Collected below are 11 films that contain aluminium and their ionisation energy, electron affinity and minimum direct gap, each value the result of a PBE0@PBE calculation in GPAW. Structural relaxation was done beforehand, with PBE.

| crystal | crystal structure | film | ionisation energy (eV) | electron affinity (eV) | minimum direct gap (eV) |
|---|---|---|---|---|---|
| GaAlSb2(11-20) | R3m | 11.0 Å | 5.31 | 3.581 | 1.77 |
| AlGaWO6(100) | P-42_1m | 9.2 Å | 9.24 | 5.218 | 4.02 |
| Al4GaAs2P3(100) | Imm2 | 7.9 Å | 6.31 | 3.650 | 2.69 |
| Al2GaP3(010) | Imm2 | 17.5 Å | 6.35 | 3.839 | 3.09 |
| Al2Ga2InAs5(010) | Cm | 8.2 Å | 5.88 | 3.412 | 2.61 |
| AlBN2(11-20) | P3m1 | 7.1 Å | 6.18 | 2.166 | 4.05 |
| AlGa2P2N(100) | Imm2 | 5.5 Å | 5.94 | 4.155 | 1.79 |
| AlAs(110) | zinc blende | 12.2 Å | 6.10 | 3.794 | 2.92 |
| Al2CS(11-20) | R3m | 6.9 Å | 5.80 | 3.136 | 2.70 |
| Al2AsP(010) | Cm | 11.9 Å | 6.31 | 3.849 | 2.88 |
| GaAlAs2(100) | C2 | 8.1 Å | 5.92 | 3.520 | 2.46 |

As a rule, ionisation energy and minimum direct gap rise together in this table. AlGa2P2N(100) and Al2CS(11-20) go against this tendency. AlGa2P2N(100) has the higher ionisation energy (5.94 eV against 5.80 eV), yet its minimum direct gap is smaller than that of Al2CS(11-20): 1.79 eV compared with 2.70 eV.

Also at odds with the tendency are Al4GaAs2P3(100) and AlAs(110). Of the two, Al4GaAs2P3(100) has the higher ionisation energy, at 6.31 eV against 6.10 eV for AlAs(110), and yet its minimum direct gap of 2.69 eV is smaller than the 2.92 eV of AlAs(110). AlBN2(11-20) tops the list for minimum direct gap with 4.05 eV, while GaAlSb2(11-20) comes last with 1.77 eV.